### Results for point defects in crystals that contain palladium: change in volume per atom and distance to the site's neighbours

Listed below are the change in volume per atom and distance to the site's neighbours of 13 point defects in crystals that contain palladium, as calculated with PBEsol using VASP.

```
crystal      crystal structure                                             defect  change in volume (%)  mean distance to neighbours (Å)
Na2PdC2                  P-3m1                          P-doped, cell of 30 atoms                 3.798                            1.594
PdSeS                   P2_1/c                                           12.5% Ir                −7.303                            2.400
Co2Ni3Pd                  P3m1   8.33% Zn, −3% biaxial strain in the (0001) plane                 0.505                            2.515
LaPd2Ge2                I4/mmm                                             25% Ga                 0.354                            2.517
Ni2Pd                CdI2 type                                             25% Co                −3.321                            2.549
PdPtS2                    Pmm2                         Sb-doped, cell of 32 atoms                 2.446                            2.586
GaCdPd10As2               Pmmm                                              5% Ag                 0.598                            2.605
Pd2As                    P-62m                                           16.7% Ge                −0.693                            2.611
PdPtSi2                 Pmc2_1                                           12.5% Ge                 1.217                            2.637
K2PdCl4                 P4/mmm                         Bi-doped, cell of 28 atoms                 1.896                            2.659
PdSb                 NiAs type                         Pt-doped, cell of 32 atoms                 0.127                            2.755
LuPd3               Cu3Au type                                           12.5% Ti                −1.381                            2.760
PdPt                    P4/mmm  12.5% Pb, −0.5% biaxial strain in the (001) plane                 2.434                            2.799
```

Within this set, the distances to the site's neighbours and changes in volume per atom show no evident correlation.